### Calculated volume per atom and density of states near the Fermi level of crystals of space group P2_1

This table holds calculated volume per atom and density of states near the Fermi level for 16 crystals of space group P2_1. The method is PBE, the program VASP 6.6.1. The mean atomic mass follows directly from each formula. Densities from PBE are usually slightly too low, because its volumes are slightly too large. Whether each of these crystals can actually be made is not shown by such calculations, and some are known only on paper.

```
crystal	volume per atom (Å³)	mean atomic mass (u)	DOS within 0.2 eV of the Fermi level (states/eV per atom)
CdAgIrSn	19.264	133	0.2
InNi2Sb	16.843	88	0.5
Os2BSb	16.320	128	0.7
Pd2SiGe	15.733	78	0.3
Ru2BSb	15.337	84	0.7
Mn2AlSb	15.229	65	0.5
NiPtSiGe	14.419	89	0.4
MnPtSiGe	14.335	88	0.5
Al2NiRu	13.362	53	0.5
CrCoGe2	13.080	64	0.7
CoPtSi2	12.841	78	0.4
CoPdSi2	12.581	55	0.4
Ni2SiGe	12.446	55	0.4
CoRuSi2	12.246	54	0.4
Fe2SiGe	11.918	53	0.9
CoNiSi2	11.122	43	0.4
```

Crystals with a larger volume per atom mostly have a higher mean atomic mass as well. Compare Pd2SiGe with NiPtSiGe: volume per atom 15.733 Å³ against 14.419 Å³, mean atomic mass 78 u against 89 u. The volume per atom of Pd2SiGe is larger, and still its mean atomic mass is lower. The series CoNiSi2 11.122 Å³, CoPdSi2 12.581 Å³, CoPtSi2 12.841 Å³ replaces one element by the next in its group, and each step raises the volume per atom. The 5 crystals that contain cobalt have a mean volume per atom of 12.374 Å³, the others one of 15.019 Å³.